Unnamed-code calculations with PBE gave the longitudinal speed of sound and elastic constant C11 of the 18 crystals that contain nickel in the table.

```
crystal               longitudinal speed of sound (km/s)  C11 (GPa)
NiRhPb4 (I422)                                     3.003      119.4
Ni3SnPbS2 (R-3m)                                   3.548       96.2
Ni2AuSn (P4/mmm)                                   4.092      219.3
NiPtSn2 (P-3m1)                                    4.105      157.5
K2NiO2 (I4/mmm)                                    4.165       40.0
NiAg (P4/mmm)                                      4.436      198.7
InNi2Ag (P4/mmm)                                   4.561      188.7
YNiSb (half-Heusler)                               4.875      185.0
CaNi3C (Pm-3m)                                     5.448      226.5
CaNi5 (P6/mmm)                                     5.652      195.4
Al4Ni3Ag (R-3m)                                    5.940      200.4
TiAlNi2 (Heusler)                                  6.359      213.0
NiRu3 (P-6m2)                                      6.388      495.3
Ti4CrFe2Ni (R3m)                                   6.492      266.4
Al2NiRu (Heusler)                                  6.537      255.6
Al2CoNi (Heusler)                                  6.661      210.3
MnAlNiSi (F-43m)                                   7.071      267.1
AlNi2O4 (spinel)                                   7.139      222.7
```

Crystals with a higher longitudinal speed of sound tend to have a higher elastic constant C11. The tendency fails for YNiSb compared with Ni2AuSn. Its longitudinal speed of sound is higher (4.875 km/s against 4.092 km/s), but its elastic constant C11 is lower (185.0 GPa against 219.3 GPa).

The elastic constant C11 is highest for NiRu3 (495.3 GPa) and lowest for K2NiO2 (40.0 GPa). Close in longitudinal speed of sound (6.359 km/s, 6.388 km/s), TiAlNi2 and NiRu3 are clearly apart in elastic constant C11 (213.0 GPa, 495.3 GPa).